Table: minimum direct gap, formation energy and mean nearest-neighbour distance for crystals that contain sulfur

The table below gives the minimum direct gap, formation energy and mean nearest-neighbour distance of 10 crystals that contain sulfur, all calculated with vdW-DF-cx in SIESTA 5.4.2.

```
crystal,minimum direct gap (eV),formation energy (eV/atom),mean nearest-neighbour distance (Å)
TiNiP2S6 (C2),0.4,-0.625,2.133
GaCuS2 (R-3m),1.4,-0.432,2.231
Cu2ZnSnS4 (I-4),0.2,-0.596,2.320
LiTaCu2S4 (P-42m),2.2,-0.866,2.346
InBiSO2 (I4mm),0.9,-1.055,2.402
NaTaS3 (R3c),0.9,-1.205,2.402
WSeS (P6_3mc),1.7,-0.762,2.467
Na3AsS3 (R3c),2.3,-0.984,2.551
Mg6Se5S (P3m1),2.7,-1.352,2.567
Sc2Ge2S5 (P-3m1),1.0,-1.375,2.600
```

In most cases, the crystal with the larger mean nearest-neighbour distance has the lower formation energy. Na3AsS3 and NaTaS3 go against this. The mean nearest-neighbour distance of Na3AsS3 is larger (2.551 Å against 2.402 Å), but its formation energy is higher (-0.984 eV/atom against -1.205 eV/atom). Sc2Ge2S5 has the largest mean nearest-neighbour distance in the table (2.600 Å). The smallest mean nearest-neighbour distance belongs to TiNiP2S6 (2.133 Å).